Calculated volume per atom, elastic constant C13 and Poisson's ratio of crystals of space group I-4m2

This table contains the volume per atom, elastic constant C13 and Poisson's ratio of 9 crystals of space group I-4m2. All values were obtained from calculations with PBE in VASP.

| crystal | volume per atom (Å³) | C13 (GPa) | Poisson's ratio |
|---|---|---|---|
| Hg5Te3Se2 | 34.4 | 31.9 | 0.344 |
| In5AsP4 | 27.1 | 43.8 | 0.277 |
| Zn4BeSe5 | 22.3 | 47.5 | 0.285 |
| Ti3NiPt2Ge3 | 17.0 | 121.0 | 0.310 |
| AlIn2N3 | 14.1 | 117.4 | 0.295 |
| LaTi2TaO8 | 13.4 | 111.2 | 0.359 |
| YSc2InN4 | 12.8 | 109.5 | 0.225 |
| AlGa2N3 | 11.4 | 136.8 | 0.248 |
| HfTiSiGeO8 | 10.9 | 149.8 | 0.308 |

Of the crystals in the table, Hg5Te3Se2 has the largest volume per atom (34.4 Å³) and HfTiSiGeO8 the smallest (10.9 Å³). As a general tendency, rather than a rule, the crystals with a higher elastic constant C13 are those with a smaller volume per atom.

Ti3NiPt2Ge3 departs from this tendency: its elastic constant C13 is higher than that of YSc2InN4 (121.0 GPa against 109.5 GPa), yet its volume per atom is larger (17.0 Å³ against 12.8 Å³). Separating the 3 crystals that contain nitrogen from the remainder gives mean values of the volume per atom of 12.8 Å³ and 20.9 Å³, respectively. It is generally observed that PBE slightly overestimates volumes relative to measurement, which leads to densities that are slightly too low.